The table lists the effective electron mass, effective hole mass and ionisation energy of 16 sheets that contain zirconium. All values were calculated with PBE+D3(BJ) in GPAW.

```
crystal              form  electron mass (mₑ)  hole mass (mₑ)  ionisation energy (eV)
ZrHfN2Cl2    single layer                 0.6            5.72                     6.7
ZrBrN            2 layers                 0.3            0.50                     6.4
ZrSn2S6      single layer                 0.7            0.35                     6.6
ZrSnS4       single layer                 0.4            0.33                     6.5
ZrSnSe3S     single layer                 0.6            0.29                     6.0
ZrS2             3 layers                 0.5            0.27                     6.4
ZrHf2S6      single layer                 0.4            0.25                     6.4
ZrHf3S8      single layer                 0.4            0.25                     6.4
ZrHfTiS6         2 layers                 0.5            0.23                     6.2
ZrSeS            3 layers                 0.4            0.21                     5.8
ZrHf3Se3S5       2 layers                 0.4            0.20                     5.8
ZrHf3Se4S4   single layer                 0.4            0.20                     5.7
Zr2Hf2Se3S5  single layer                 0.4            0.20                     5.9
ZrHfSe2S2        2 layers                 0.4            0.19                     5.7
Zr2Se3S          2 layers                 0.4            0.19                     5.6
ZrHf3Se8     single layer                 0.3            0.17                     5.5
```

- The ionisation energy is highest for ZrHfN2Cl2 (6.7 eV) and lowest for ZrHf3Se8 (5.5 eV).
- The effective hole mass and the ionisation energy tend to rise together. A larger effective hole mass mostly goes with a higher ionisation energy.
- Compare ZrSnSe3S and ZrHf2S6. ZrSnSe3S has a larger effective hole mass, 0.29 mₑ against 0.25 mₑ. Yet its ionisation energy is lower, 6.0 eV against 6.4 eV.
- The 8 crystals that contain selenium have a mean ionisation energy of 5.8 eV. The others have a mean of 6.5 eV.